Ionisation energy and band gap across films with (100) faces

What this table holds is the ionisation energy and band gap of 9 films with (100) faces. None of it is measured: every value comes from PBE0@PBE calculations run in GPAW 26.7.0. The crystal structures were relaxed beforehand with PBE, and these calculations start from those structures.

| crystal | crystal structure | film | ionisation energy (eV) | band gap (eV) |
|---|---|---|---|---|
| MgZnF4(100) | Cmmm | 13.4 Å | 11.260 | 7.41 |
| SiO2(100) | P4_2/mnm | 6.4 Å | 10.490 | 7.23 |
| Si2CN4(100) | Aea2 | 5.5 Å | 7.677 | 5.68 |
| MgZnO2(100) | Pmn2_1 | 6.6 Å | 7.646 | 4.66 |
| NaAuO2(100) | C2/m | 11.9 Å | 7.229 | 3.36 |
| AlGa2P3(100) | Cmc2_1 | 5.8 Å | 6.503 | 2.59 |
| Cs2Se3(100) | Cmc2_1 | 4.1 Å | 5.484 | 3.10 |
| SiGe5(100) | Imm2 | 6.1 Å, H-capped | 5.398 | 2.66 |
| SnPbSe2(100) | P4/nmm | 6.5 Å | 5.090 | 1.50 |

Of all the crystals here, the ionisation energy is highest for MgZnF4(100) (11.260 eV) and lowest for SnPbSe2(100) (5.090 eV). The ionisation energy and the band gap go the same way on the whole, in that the higher the one, the larger the other, as a rule rather than without fail. An exception is AlGa2P3(100): its ionisation energy is higher than that of Cs2Se3(100) (6.503 eV against 5.484 eV), yet its band gap is smaller (2.59 eV against 3.10 eV).